This brief collects calculated values of band gap and electron affinity for 10 sheets that contain germanium. All calculations were done with LDA in PySCF 2.15.1. Structural relaxation was done beforehand, with rev-vdW-DF2.

| crystal | form | band gap (eV) | electron affinity (eV) |
|---|---|---|---|
| GeSnSb4Te8 | 2 layers | 0.354 | 4.50 |
| Ge2Sb2S5 | 2 layers | 0.399 | 5.02 |
| GeSnBi4Te8 | single layer | 0.659 | 4.53 |
| GeSnSeS | 2 layers | 0.822 | 4.27 |
| GeSnTe2 | single layer | 0.726 | 4.02 |
| GeSe | 4 layers | 0.781 | 3.91 |
| GeC | turned 180°, C over C | 1.655 | 2.96 |
| GeSnO2 | single layer | 1.603 | 4.08 |
| GeI2 | 2 layers | 2.007 | 4.18 |
| Ge2Sb2Se5 | 2 layers | 0.219 | 4.86 |

On the whole, the electron affinity and the band gap move in opposite directions: a larger electron affinity mostly goes with a smaller band gap. For GeI2 and GeSe, the relation is reversed. The electron affinity of GeI2 is larger (4.18 eV against 3.91 eV), but its band gap is larger (2.007 eV against 0.781 eV). Taking only the 3 crystals that contain antimony, the electron affinity averages 4.79 eV. The remaining crystals average 3.99 eV. For GeSnTe2 and GeSnO2, the electron affinity is almost the same (4.02 eV against 4.08 eV), whereas the band gap differs clearly (0.726 eV against 1.603 eV). Of all entries, GeC shows the smallest electron affinity, 2.96 eV, while Ge2Sb2S5 shows the largest, 5.02 eV.